For 13 crystals that contain germanium, the band gap and effective electron mass given below were calculated with PBE using VASP. The calculations start from structures that had already been relaxed with r2SCAN. The mean atomic mass is given by the composition alone and requires no calculation of the crystal.

\begin{tabular}{lrrrr}
\hline
crystal & structure & band gap (eV) & electron mass (mₑ) & mean atomic mass (u) \\
\hline
Zn2GeSnN4 & Pc & 0.93 & 0.11 & 47.27 \\
Hf3GeO8 & P312 & 4.56 & 0.68 & 61.34 \\
HfGe2SnO8 & I-4 & 2.50 & 0.29 & 47.54 \\
Ge2SnN4 & P2\_1/m & 1.21 & 0.19 & 45.71 \\
Zn4SiGeO8 & I-4 & 2.40 & 0.30 & 35.02 \\
Sc2GeTe2Se2 & I-4m2 & 0.41 & 0.48 & 82.24 \\
HfSiGeSnO8 & I-4 & 2.74 & 0.36 & 43.83 \\
SiGeO4 & P321 & 3.94 & 0.57 & 27.45 \\
SiGeO4 & P2\_1 & 4.54 & 0.54 & 27.45 \\
GeSn2N4 & P2\_1/m & 0.60 & 0.13 & 52.30 \\
Ge3N4 & Fd-3m & 2.24 & 0.40 & 39.13 \\
Si4GeC & C222\_1 & 0.35 & 0.25 & 32.83 \\
SiGeO4 & Fmmm & 4.14 & 0.53 & 27.45 \\
\hline
\end{tabular}

In most pairs of crystals, the one whose effective electron mass is larger also has the larger band gap. One departure from the trend concerns Sc2GeTe2Se2 and HfGe2SnO8. The effective electron mass is 0.48 mₑ for Sc2GeTe2Se2 and 0.29 mₑ for HfGe2SnO8, while the band gap is 0.41 eV and 2.50 eV respectively, so the band gap of Sc2GeTe2Se2 is smaller.

Hf3GeO8 shows the largest band gap in the table (4.56 eV), while Si4GeC shows the smallest band gap (0.35 eV). A mean band gap of 3.55 eV applies to the 7 crystals that contain oxygen, while the rest average 0.96 eV.